# Calculated band gaps of crystals of three elements

For 13 crystals of three elements, the table gives the band gaps as calculated with WC in GPAW. Before these calculations, the crystal structures are relaxed with PBEsol. Unlike the other columns, the mean atomic mass comes directly from the formula rather than from the calculations. Calculations with WC usually give band gaps below the measured values.

| crystal | structure | mean atomic mass (u) | band gap (eV) |
|---|---|---|---|
| CoPtSi2 | Pmc2_1 | 77.55 | 0.000 |
| VMn2Sn | Heusler | 69.88 | 0.000 |
| NbSi5C6 | P3m1 | 25.45 | 0.000 |
| Pt2SiGe | Pmc2_1 | 122.72 | 0.000 |
| Co3RuSi4 | R3 | 48.78 | 0.000 |
| GePbO4 | Pmn2_1 | 57.30 | 0.189 |
| InAlSb2 | P3m1 | 96.33 | 0.307 |
| Al2SbP | R3m | 51.67 | 0.360 |
| CaMg2Bi2 | P-3m1 | 101.33 | 0.592 |
| Mg2HgS3 | P3m1 | 57.56 | 1.005 |
| BiVO4 | I4_1/amd | 53.99 | 2.436 |
| ScInO3 | R32 | 41.55 | 2.845 |
| Hf2N2O | Cmc2_1 | 80.20 | 3.314 |

Knowing the mean atomic mass of a crystal here says little about its band gap. Averaged over the 4 crystals that contain oxygen, the band gap is 2.196 eV, compared with 0.252 eV for the rest.